### Band gap and ionisation energy across films that contain germanium

The table below lists 9 films that contain germanium with their band gap and ionisation energy, all of them calculated with HSE06@PBE in GPAW 26.7.0. The crystal structures were relaxed beforehand with PBEsol, and these calculations start from those structures.

```
crystal           crystal structure             film  band gap (eV)  ionisation energy (eV)
HfGeO4(100)                   I-4m2            3.8 Å            5.0                     9.1
K2GeF6(10-10)                 P-3m1            9.7 Å            8.3                     9.2
ZnGeN2(010)                  P2_1/c            6.4 Å            2.9                     6.8
Ge3Sn2Te3S2(010)                 Cm            4.1 Å            1.4                     5.0
GeSe(11-20)                     R3m            7.8 Å            1.1                     5.1
ZrGeO4(010)                    Cmmm           13.4 Å            3.1                     8.7
GeSnO4(001)                  P2_1/c           10.2 Å            2.6                     8.7
GeSe2(110)                    I-42d           10.2 Å            2.3                     6.7
SiGe(11-20)                    R-3m  7.9 Å, H-capped            1.8                     4.9
```

There is a tendency here: where the ionisation energy is higher, the band gap is usually larger too. The tendency does not hold for every pair. GeSe(11-20) has the higher ionisation energy (5.1 eV against 4.9 eV for SiGe(11-20)), yet its band gap of 1.1 eV is smaller than that of SiGe(11-20), at 1.8 eV. The ionisation energy of HfGeO4(100) is 9.1 eV and that of K2GeF6(10-10) is 9.2 eV, about the same. Their band gaps, though, come out quite different: 5.0 eV and 8.3 eV. Of all the crystals here, the band gap is largest for K2GeF6(10-10) (8.3 eV) and smallest for GeSe(11-20) (1.1 eV).